## Calculated minimum direct gaps of crystals of space group R3m

Listed below are 9 crystals of space group R3m together with their minimum direct gaps, as calculated with vdW-DF-C09 using SIESTA 5.4.2. Structural relaxation preceded these calculations and was performed with PBE. The mean atomic mass follows from the chemical formula, so it does not depend on the calculations.

```
crystal     minimum direct gap (eV)  mean atomic mass (u)
Cd4Te3Se                        0.3                113.93
GeSnTeSe                        0.5                 99.48
Al2Ga3As5                       0.6                 63.77
Li4CuAgSb2                      0.4                 55.34
CsLiNb2O6                       2.9                 42.17
Si3SnO8                         3.0                 27.58
ZrSi3O8                         4.6                 25.29
Si3GeO8                         4.6                 23.74
SiC                             3.1                 20.05
```

A mean minimum direct gap of 3.8 eV is found for the 4 crystals that contain silicon, compared with 0.9 eV for the rest. The mean atomic mass and the minimum direct gap tend to move in opposite directions: where the mean atomic mass is higher, the minimum direct gap is mostly smaller. The trend does not hold for ZrSi3O8 and SiC. Although the mean atomic mass of ZrSi3O8 is higher, at 25.29 u compared with 20.05 u, its minimum direct gap is larger: 4.6 eV against 3.1 eV.